This table gives the maximum zone-centre phonon frequency without LO shift, minimum optical phonon frequency, elastic constant C13 and elastic constant C12 of 16 crystals of space group P3m1. Every value was computed with PBE using Quantum ESPRESSO.

<table>
<tr><th>crystal</th><th>max. phonon at Γ, no LO shift (cm⁻¹)</th><th>min. optical phonon at Γ (cm⁻¹)</th><th>C13 (GPa)</th><th>C12 (GPa)</th></tr>
<tr><td>MgMnO2</td><td>497</td><td>117</td><td>92.0</td><td>92</td></tr>
<tr><td>YAlInN3</td><td>613</td><td>101</td><td>85.5</td><td>136</td></tr>
<tr><td>LaLuO3</td><td>517</td><td>93</td><td>75.2</td><td>138</td></tr>
<tr><td>TiSi3C4</td><td>837</td><td>112</td><td>74.5</td><td>100</td></tr>
<tr><td>MgHgO2</td><td>546</td><td>41</td><td>71.8</td><td>66</td></tr>
<tr><td>MgZnCdO3</td><td>568</td><td>52</td><td>69.0</td><td>78</td></tr>
<tr><td>SiSnC2</td><td>827</td><td>83</td><td>55.3</td><td>85</td></tr>
<tr><td>ScAlP2</td><td>380</td><td>75</td><td>54.8</td><td>50</td></tr>
<tr><td>LaBiS3</td><td>247</td><td>52</td><td>44.6</td><td>48</td></tr>
<tr><td>Be3HgS4</td><td>626</td><td>42</td><td>40.6</td><td>45</td></tr>
<tr><td>Zn2CdHgS4</td><td>318</td><td>26</td><td>39.6</td><td>44</td></tr>
<tr><td>LiAgF2</td><td>524</td><td>46</td><td>36.0</td><td>26</td></tr>
<tr><td>AlGa2As2P</td><td>415</td><td>60</td><td>31.3</td><td>39</td></tr>
<tr><td>Mg3Se2S</td><td>349</td><td>49</td><td>31.2</td><td>36</td></tr>
<tr><td>AlGaInAs3</td><td>345</td><td>44</td><td>28.9</td><td>36</td></tr>
<tr><td>AlGaInSb3</td><td>302</td><td>34</td><td>22.2</td><td>28</td></tr>
</table>

Among all entries, LaLuO3 shows the highest elastic constant C12 (138 GPa) and LiAgF2 the lowest (26 GPa). Sorting by elastic constant C13 shows a tendency: the higher the elastic constant C13, the higher the elastic constant C12, with some departures. For LiAgF2 (elastic constant C13 36.0 GPa, elastic constant C12 26 GPa) and AlGaInAs3 (elastic constant C13 28.9 GPa, elastic constant C12 36 GPa), the tendency fails: the higher elastic constant C13 belongs to LiAgF2, yet its elastic constant C12 is lower.